Formation energy, maximum atomic spin moment and volume per atom for a set of crystals of space group P4/mmm that contain gold

In the table below, 9 crystals of space group P4/mmm that contain gold are listed together with their formation energy, maximum atomic spin moment and volume per atom, which were calculated with PBEsol using VASP 6.6.1.

\begin{tabular}{lrrr}
\hline
crystal & formation energy (eV/atom) & max. spin moment of an atom (μB) & volume per atom (Å³) \\
\hline
Eu4AgAuGe2 & -0.646 & 6.49 & 24.36 \\
BaMnAu2 & -0.140 & 3.95 & 21.97 \\
LaMnAu2 & -0.318 & 3.88 & 20.02 \\
TiAg2Au & -0.002 & 0.71 & 16.74 \\
Mn2GaAu & -0.014 & 3.38 & 14.51 \\
Sr2CrAuO4 & -1.813 & 3.33 & 14.21 \\
FeNiAu2 & 0.151 & 2.97 & 14.12 \\
Co2AuSn & 0.077 & 0.65 & 14.02 \\
Mn2CoAu & 0.085 & 3.46 & 13.51 \\
\hline
\end{tabular}

A higher formation energy tends to go with a smaller volume per atom in this table. BaMnAu2 and Sr2CrAuO4 run against this tendency. Although BaMnAu2 has the higher formation energy (-0.140 eV/atom, compared with -1.813 eV/atom for Sr2CrAuO4), its volume per atom of 21.97 Å³ is larger than the 14.21 Å³ of Sr2CrAuO4. The smallest volume per atom is obtained for Mn2CoAu, with 13.51 Å³, and the largest for Eu4AgAuGe2, with 24.36 Å³.